The density of states near the Fermi level and change in volume per atom of point defects in crystals that contain titanium

For 15 point defects in crystals that contain titanium, the density of states near the Fermi level and change in volume per atom come from calculations with PBEsol in the unnamed code. The table collects them.

<table>
<tr><th>crystal</th><th>crystal structure</th><th>defect</th><th>DOS within 0.4 eV of the Fermi level (states/eV per atom)</th><th>change in volume (%)</th></tr>
<tr><td>ZrHf3Ti2N6</td><td>C2/m</td><td>Nb-doped, cell of 24 atoms</td><td>0.353</td><td>0.8</td></tr>
<tr><td>TiAlRu2</td><td>P4/mmm</td><td>25% Ag</td><td>0.374</td><td>3.8</td></tr>
<tr><td>Ti5Se4</td><td>I4/m</td><td>P-doped, cell of 27 atoms</td><td>0.776</td><td>-0.2</td></tr>
<tr><td>TiNiSi2</td><td>Pmmm</td><td>Nb-doped, cell of 32 atoms</td><td>0.502</td><td>0.7</td></tr>
<tr><td>TiAu</td><td>P4/nmm</td><td>12.5% Ag</td><td>0.592</td><td>-0.1</td></tr>
<tr><td>TiAl2</td><td>I4_1/amd</td><td>Ge-doped, cell of 24 atoms</td><td>0.476</td><td>-0.4</td></tr>
<tr><td>TiTa4Mo5</td><td>P4/mmm</td><td>V-doped, cell of 40 atoms</td><td>0.879</td><td>-0.4</td></tr>
<tr><td>Ti2N</td><td>I4_1/amd</td><td>25% V</td><td>0.562</td><td>-3.8</td></tr>
<tr><td>HfTiN2</td><td>P-6m2</td><td>W-doped, cell of 36 atoms</td><td>0.300</td><td>0.1</td></tr>
<tr><td>Ti2In5</td><td>P4/mbm</td><td>12.5% Zr</td><td>0.658</td><td>1.3</td></tr>
<tr><td>Hf2TiC3</td><td>Cmmm</td><td>V-doped, cell of 24 atoms</td><td>0.201</td><td>-0.8</td></tr>
<tr><td>TiO</td><td>P-62m</td><td>11.1% Pb</td><td>0.252</td><td>9.7</td></tr>
<tr><td>Ti3GeC2</td><td>P6_3/mmc</td><td>Sn-doped, cell of 48 atoms</td><td>0.301</td><td>1.1</td></tr>
<tr><td>HfTiSi4</td><td>F222</td><td>Ta-doped, cell of 36 atoms</td><td>0.314</td><td>-0.9</td></tr>
<tr><td>Ti6CN5</td><td>C2/m</td><td>Se-doped, cell of 24 atoms</td><td>0.402</td><td>6.4</td></tr>
</table>

The density of states near the Fermi level does not follow the change in volume per atom in any clear way here. At the top of the range in change in volume per atom is TiO with 11.1% Pb, with 9.7 %. At the bottom is Ti2N with 25% V, with -3.8 %.